## A look at bulk modulus, density, lattice parameter c and shear modulus in crystals of space group Cmc2_1 that contain tin

Each of the 6 crystals of space group Cmc2_1 that contain tin in this table comes with its bulk modulus, density, lattice parameter c and shear modulus, as calculated with PBEsol in the unnamed code.

| crystal | bulk modulus (GPa) | density (g/cm³) | c (Å) | shear modulus (GPa) |
|---|---|---|---|---|
| Si2SnC3 | 192 | 4.90 | 5.279 | 144.29 |
| Si2Ge3Sn | 71 | 4.66 | 6.643 | 46.73 |
| Ag2SnSeS2 | 57 | 5.36 | 6.808 | 13.54 |
| Ag2SnTe2Se | 47 | 6.07 | 7.218 | 12.44 |
| Ag2SnTe3 | 44 | 6.12 | 7.421 | 12.77 |
| Ba2SnAs2 | 36 | 5.67 | 7.044 | 18.81 |

Look down the table and a trend appears: crystals whose density is higher usually have a lattice parameter c that is larger. Si2SnC3 and Si2Ge3Sn go against this trend. Si2SnC3 has the higher density (4.90 g/cm³ against 4.66 g/cm³), yet its lattice parameter c is smaller, at 5.279 Å against 6.643 Å. Averaged over the 3 crystals that contain silver, the lattice parameter c is 7.149 Å. Averaged over all the others, it is 6.322 Å. No crystal in the table exceeds the lattice parameter c of Ag2SnTe3, at 7.421 Å, and none falls below that of Si2SnC3, at 5.279 Å.